Calculations with PBE in GPAW were carried out for 14 point defects in crystals that contain germanium. The table gives the resulting maximum shift of a host atom, outward shift of the neighbours and defect formation energy.

\begin{tabular}{lrrrrr}
\hline
crystal & crystal structure & defect & max. shift of a host atom (Å) & mean outward shift of neighbours (Å) & defect formation energy (eV) \\
\hline
Si2Ge3Sn & P3m1 & Sn vacancy (site 1 of 2), cell of 35 atoms & 0.66 & -0.6 & 1.38 \\
Ge5Sn3 & P3m1 & Sn vacancy (next to 4 Sn), cell of 31 atoms & 0.61 & -0.6 & 0.50 \\
Si6GeSn & R3m & Ge vacancy, cell of 31 atoms & 1.24 & -0.4 & 2.35 \\
Si8Ge3Sn & P3m1 & Ge vacancy (site 3 of 3), cell of 35 atoms & 0.62 & -0.3 & 3.07 \\
SiGe15 & P3m1 & Ge vacancy (site 3 of 15), cell of 47 atoms & 0.41 & -0.3 & 2.30 \\
Ge3C & P-4m2 & C-on-Ge antisite (next to 4 Ge), cell of 32 atoms & 0.31 & -0.3 & -1.46 \\
Si6GeC5 & P31m & C-on-Si antisite (site 1 of 3), cell of 36 atoms & 0.23 & -0.2 & 3.73 \\
Si3Ge3C2 & P3m1 & C vacancy (next to 3 Ge and 1 Si), cell of 31 atoms & 0.67 & -0.2 & -0.31 \\
InCuGeS4 & I-4 & Cu-on-Ge antisite, cell of 35 atoms & 0.10 & 0.0 & 2.15 \\
NbGe3 & Pm-3n & Nb vacancy, cell of 31 atoms & 0.06 & 0.0 & 0.62 \\
Si5GeN8 & R-3m & N vacancy (next to 4 Si), cell of 27 atoms & 0.05 & 0.0 & 4.80 \\
Si3Ge7 & R3m & Ge-on-Si antisite (site 2 of 3), cell of 30 atoms & 0.04 & 0.0 & -0.10 \\
Si3GeO8 & Cmmm & Ge-on-Si antisite (site 2 of 2), cell of 24 atoms & 0.08 & 0.1 & 3.03 \\
SrCaGe & Pnma & Ca vacancy, cell of 23 atoms & 0.33 & 0.1 & 2.28 \\
\hline
\end{tabular}

For these crystals, knowing the defect formation energy gives little indication of the outward shift of the neighbours. A similar defect formation energy does not imply a similar outward shift of the neighbours: the Ge vacancy in SiGe15 (2.30 eV) and the Ca vacancy in SrCaGe (2.28 eV) have values of the outward shift of the neighbours of -0.3 Å and 0.1 Å.

The defect energies are for neutral defects, with atoms exchanged against the pure elements.